## Table of crystals that contain gold with transverse speed of sound, longitudinal speed of sound, density and mean nearest-neighbour distance

Below are 9 crystals that contain gold. Their transverse speed of sound, longitudinal speed of sound, density and mean nearest-neighbour distance were calculated with MACE-MPA-0. The program was MACE.

```
crystal            transverse speed of sound (km/s)  longitudinal speed of sound (km/s)  density (g/cm³)  mean nearest-neighbour distance (Å)
MgScAu6 (P-6m2)                                 1.5                                3.25           14.280                                2.934
ScAu2BiO4 (P-3m1)                               1.7                                3.84            9.133                                2.105
LiAuGe (P6_3/mmc)                               1.6                                3.40            9.002                                2.703
LiAu8 (I4/mmm)                                  1.2                                3.00           16.576                                2.870
LaInAu (P-62m)                                  1.7                                3.27            9.587                                3.043
LaAuS2 (Pnnm)                                   1.5                                3.19            6.430                                2.478
AuAsO2 (R-3m)                                   1.8                                3.86            8.343                                2.097
GaAuSe2 (R3m)                                   1.1                                2.60            6.427                                2.496
AuPdSnBi (P3m1)                                 1.3                                3.00           11.157                                2.793
```

No crystal in the table has a transverse speed of sound above that of AuAsO2, which is 1.8 km/s. No crystal has one below that of GaAuSe2, which is 1.1 km/s. Crystals with a higher longitudinal speed of sound mostly have a higher transverse speed of sound as well. Compare LiAuGe with LaInAu. LiAuGe has a longitudinal speed of sound of 3.40 km/s, LaInAu one of 3.27 km/s. Still, LiAuGe has a lower transverse speed of sound, with 1.6 km/s against 1.7 km/s.